**Maximum atomic spin moments of crystals of three elements**

VASP calculations with SCAN gave the maximum atomic spin moments of the 10 crystals of three elements in the table. Geometries come from an earlier relaxation with PBEsol. The mean atomic mass is taken from the formula, not computed.

| crystal | max. spin moment of an atom (μB) | mean atomic mass (u) |
|---|---|---|
| RbFeF3 (cubic perovskite) | 3.7 | 39.66 |
| CrRuAs2 (Pmc2_1) | 2.8 | 75.73 |
| SrRuO3 (P4/mbm) | 1.4 | 47.34 |
| Fe3Ni4Pt (Pmmm) | 3.1 | 74.67 |
| LiCrO2 (R-3m) | 2.8 | 22.73 |
| Co2NiB (Pnma) | 1.5 | 46.84 |
| Fe6NiPt (P4/mmm) | 3.0 | 73.61 |
| LuVIn (Fmm2) | 2.6 | 113.58 |
| NbMnSi (P-62m) | 2.7 | 58.64 |
| FePtB2 (I-4m2) | 1.4 | 68.14 |

No pattern connecting maximum atomic spin moment and mean atomic mass emerges from this table.